We consider 7 films with (010) faces. Their ionisation energy, band gap, surface energy and electron affinity, given in the table, are results of PBEsol calculations carried out in GPAW 26.7.0.

| crystal | crystal structure | film | ionisation energy (eV) | band gap (eV) | surface energy (J/m²) | electron affinity (eV) |
|---|---|---|---|---|---|---|
| BiSbTe2S(010) | Cm | 8.4 Å | 4.678 | 0.50 | 0.38 | 4.18 |
| ZnSb(010) | Pbca | 7.7 Å | 4.495 | 0.51 | 0.44 | 3.98 |
| Ga3InSbAs3(010) | Cm | 10.4 Å | 4.859 | 0.63 | 0.56 | 4.23 |
| AlBN2(010) | Cm | 4.0 Å | 4.830 | 1.06 | 2.74 | 3.77 |
| AlGa2As3(010) | Cmc2_1 | 6.9 Å | 5.149 | 1.23 | 0.62 | 3.91 |
| SrSnO2(010) | P2_1/m | 8.9 Å | 3.940 | 1.96 | 0.59 | 1.98 |
| NaHO(010) | P2_1/m | 6.8 Å | 4.139 | 2.71 | 0.42 | 1.42 |

On the whole, crystals with a larger band gap have a smaller electron affinity. One exception is Ga3InSbAs3(010). Its band gap of 0.63 eV exceeds the 0.50 eV of BiSbTe2S(010), while its electron affinity, at 4.23 eV, is larger than that of BiSbTe2S(010), at 4.18 eV.